## Elastic constant C11 and volume per atom of crystals of two elements

Using the unnamed code with PBE, the elastic constant C11 and volume per atom were calculated for 17 crystals of two elements. The table shows the results.

```
crystal    structure  C11 (GPa)  volume per atom (Å³)
YB6            Pm-3m      456.3                  9.83
TiO2        P4_2/mnm      258.4                 10.65
Si5C            P3m1      162.6                 16.99
ZrRu       CsCl type      332.3                 17.48
Si7C           P-43m      178.1                 17.53
NbAs         WC type      224.3                 17.72
NbAu7          Im-3m      136.4                 18.02
MoSb       CsCl type      282.0                 18.34
SnP        rock salt      156.1                 21.85
SrSi2         P4_332       82.4                 23.50
Si3Sn          P-4m2      139.6                 23.89
YSe        rock salt      191.1                 24.02
SnAs       rock salt      139.4                 24.43
MnTe2           Pa-3       90.1                 24.89
SnSb       rock salt      120.6                 29.64
GaSb     zinc blende       71.9                 29.99
SnTe       rock salt      115.1                 32.91
```

Looking at the elastic constant C11 column, the highest value belongs to YB6 (456.3 GPa) and the lowest to GaSb (71.9 GPa). In most cases, a crystal with a larger volume per atom has a lower elastic constant C11. Against this tendency, MoSb has a larger volume per atom than Si5C (18.34 Å³ against 16.99 Å³) and still a higher elastic constant C11 (282.0 GPa against 162.6 GPa). For SnP 156.1 GPa, SnAs 139.4 GPa, SnSb 120.6 GPa, where a single element moves down its group, the elastic constant C11 falls every time. ZrRu and Si7C have nearly the same volume per atom (17.48 Å³ and 17.53 Å³), but clearly different values of elastic constant C11: 332.3 GPa and 178.1 GPa.